Data on mean nearest-neighbour distance, surface energy, work function and density of states near the Fermi level for films that contain vanadium

Using the unnamed code with r2SCAN, we calculated the mean nearest-neighbour distance, surface energy, work function and density of states near the Fermi level of 13 films that contain vanadium, and the results are collected in the table.

```
crystal,crystal structure,film,mean nearest-neighbour distance (Å),surface energy (J/m²),work function (eV),DOS within 0.2 eV of the Fermi level (states/eV per atom)
HfVSi4(010),Amm2,8.9 Å,2.4720,1.8,4.5,0.5
ZrV2CN2(11-20),P3m1,6.1 Å,1.9440,2.3,3.4,0.4
V4Pd5(001),I4/mmm,5.5 Å,2.5583,2.0,4.4,1.1
VCoSi(010),Pnma,5.3 Å,2.2702,3.2,4.7,1.3
V2Ru3Ge2(11-20),R3m,10.4 Å,2.4591,2.3,4.5,0.5
VIr3(311),Cu3Au type,6.9 Å,2.5242,3.4,4.8,1.0
HfVN2(001),Pmmn,5.1 Å,2.0934,2.5,3.8,0.7
VMoN2(11-20),P-6m2,6.9 Å,2.0130,2.6,3.8,0.6
TiVSi2Ge2(110),F222,8.2 Å,2.4905,2.1,4.1,0.7
V8Pt(101),I4/mmm,11.4 Å,2.4731,2.8,3.8,1.0
VB2(10-11),P6/mmm,7.8 Å,1.8705,2.2,4.6,0.3
V3Cu2(001),I4/mmm,13.7 Å,2.5319,2.3,4.6,0.9
TiVC2(110),P4/mmm,6.3 Å,2.0612,1.4,3.9,0.3
```

Density of states near the Fermi level and mean nearest-neighbour distance tend to rise together here: where the density of states near the Fermi level is higher, the mean nearest-neighbour distance is usually larger too. For VCoSi(010) (density of states near the Fermi level 1.3 states/eV per atom, mean nearest-neighbour distance 2.2702 Å) and TiVSi2Ge2(110) (density of states near the Fermi level 0.7 states/eV per atom, mean nearest-neighbour distance 2.4905 Å), the tendency fails: the higher density of states near the Fermi level belongs to VCoSi(010), yet its mean nearest-neighbour distance is smaller. HfVN2(001) is another exception: its density of states near the Fermi level is higher than that of HfVSi4(010) (0.7 states/eV per atom vs. 0.5 states/eV per atom), yet its mean nearest-neighbour distance is smaller (2.0934 Å vs. 2.4720 Å).